For 17 crystals that contain aluminium, we collect here the density, effective hole mass and volume per atom as calculated with PBE+D3(BJ) using SIESTA 5.4.2.

| crystal | structure | density (g/cm³) | hole mass (mₑ) | volume per atom (Å³) |
|---|---|---|---|---|
| Al6Ga2SbP7 | Cm | 3.1 | 0.30 | 21.5 |
| Al2CuAgSe4 | I-4 | 4.8 | 0.45 | 23.3 |
| Al4In3As4P3 | R3m | 4.1 | 0.26 | 24.2 |
| Al3InO6 | Cm | 4.5 | 2.55 | 10.7 |
| Al2SeS | R3m | 3.0 | 0.49 | 23.1 |
| AlAgTe2 | I-42d | 5.3 | 0.29 | 30.6 |
| Al2GaInSb2As2 | Pmm2 | 4.8 | 0.08 | 27.6 |
| Al3SbAsP | Cm | 3.5 | 0.25 | 24.1 |
| Al8As3P5 | Pm | 2.9 | 0.37 | 21.5 |
| Al4As3P | Pm | 3.4 | 0.32 | 22.5 |
| Al2In3As3P2 | R3m | 4.5 | 0.14 | 25.4 |
| AlN | wurtzite | 3.2 | 0.62 | 10.5 |
| Al8SbP7 | Cm | 2.7 | 0.32 | 21.4 |
| Al4Te2SeS | P3m1 | 3.7 | 0.36 | 26.7 |
| AlSb | zinc blende | 4.2 | 0.18 | 29.5 |
| AlGaIn2O6 | P-6m2 | 6.1 | 1.79 | 11.5 |
| Al6Sb3As2P | P31m | 3.8 | 0.25 | 25.7 |

Among these crystals, Al3InO6 has the largest effective hole mass at 2.55 mₑ, while Al2GaInSb2As2 has the smallest at 0.08 mₑ. Looking down the table, the crystals with a larger volume per atom mostly show a smaller effective hole mass. Not every crystal follows this pattern. Compare AlAgTe2 and Al2In3As3P2, whose volume per atom values are 30.6 Å³ and 25.4 Å³, respectively. Although the volume per atom of AlAgTe2 is larger, its effective hole mass (0.29 mₑ) is larger than that of Al2In3As3P2 (0.14 mₑ). A close match in volume per atom does not guarantee a similar effective hole mass. For Al3InO6 and AlN, the volume per atom is 10.7 Å³ and 10.5 Å³, while the effective hole mass is 2.55 mₑ and 0.62 mₑ. The 5 crystals that contain indium have a mean effective hole mass of 0.96 mₑ, compared with 0.35 mₑ for the rest.